# Computed minimum direct gaps of selected crystals that contain oxygen

Listed here are 9 crystals that contain oxygen with their minimum direct gaps. The values were calculated with PBEsol, using VASP. The column of mean atomic mass is fixed by the formula of each crystal and is not a computed result.

| crystal | structure | mean atomic mass (u) | minimum direct gap (eV) |
|---|---|---|---|
| MgO | NiAs type | 20.2 | 4.297 |
| Ca2NbAlO6 | P4/mmm | 29.6 | 1.698 |
| K2NbVO6 | Pm | 31.8 | 1.810 |
| AlSbO4 | P6_3mc | 35.5 | 2.636 |
| V2AgBiO7 | C2 | 48.2 | 1.719 |
| Lu2NbVO8 | I-4 | 51.8 | 2.719 |
| InBiO3 | R32 | 74.4 | 1.671 |
| SnPbO3 | R32 | 74.8 | 1.403 |
| RbBa4Sb3O | I4/mcm | 112.9 | 0.968 |

On the whole, the minimum direct gap is smaller where the mean atomic mass is higher. The tendency does not hold for Lu2NbVO8 and Ca2NbAlO6. With a mean atomic mass of 51.8 u, Lu2NbVO8 exceeds Ca2NbAlO6 (29.6 u), while its minimum direct gap of 2.719 eV is larger than the 1.698 eV of Ca2NbAlO6.